Calculated mean nearest-neighbour distances of crystals that contain zinc

We computed the mean nearest-neighbour distances of 8 crystals that contain zinc with LAK in VASP 6.6.1. The values are listed below. The mean atomic mass is given for reference. It depends only on the formula and was not computed.

```
crystal              mean nearest-neighbour distance (Å)  mean atomic mass (u)
TiZnNi2 (Heusler)                                 2.5600                  57.7
MgZnTeSe (Pmm2)                                   2.5977                  74.1
Zn2TeSe (P-4m2)                                   2.5804                  84.3
La2ZnAgSb4 (P-4m2)                                3.0956                 117.3
Zn3FeC4 (Immm)                                    1.7761                  37.5
Mg3Ti2ZnSi2O12 (P1)                               1.7809                  24.1
Mg2ZnTe3 (I-4m2)                                  2.7681                  82.8
ScZnInO4 (R3m)                                    2.0533                  41.3
```

In most cases, a higher mean atomic mass goes together with a larger mean nearest-neighbour distance. Zn2TeSe is an exception to this trend: its mean atomic mass is higher than that of MgZnTeSe (84.3 u against 74.1 u), yet its mean nearest-neighbour distance is smaller (2.5804 Å against 2.5977 Å).